**Densities of states near the Fermi level of crystals of space group I-4m2, as calculated**

What you see in the table are the densities of states near the Fermi level of 10 crystals of space group I-4m2, calculated with r2SCAN using VASP. The geometry of each crystal comes from an earlier relaxation with PBE. The mean atomic mass is just the formula's atomic masses averaged, so it is not an output of the calculations.

\begin{tabular}{lrr}
\hline
crystal & mean atomic mass (u) & DOS within 0.2 eV of the Fermi level (states/eV per atom) \\
\hline
CdNiPCl & 59.4 & 0.65 \\
SnAs2Te2S2 & 84.0 & 0.58 \\
ZrFePdSi2 & 61.9 & 0.47 \\
TiNbO4 & 34.1 & 0.44 \\
GaSi & 48.9 & 0.42 \\
HfCoNiSi2 & 70.5 & 0.39 \\
TiSi & 38.0 & 0.35 \\
NbVO4 & 34.6 & 0.25 \\
NbWO4 & 56.8 & 0.24 \\
Ge2Sn & 88.0 & 0.04 \\
\hline
\end{tabular}

Sorting by density of states near the Fermi level tells you little about the mean atomic mass. The two don't follow each other in any obvious way in this set. The density of states near the Fermi level spans from 0.04 states/eV per atom for Ge2Sn up to 0.65 states/eV per atom for CdNiPCl.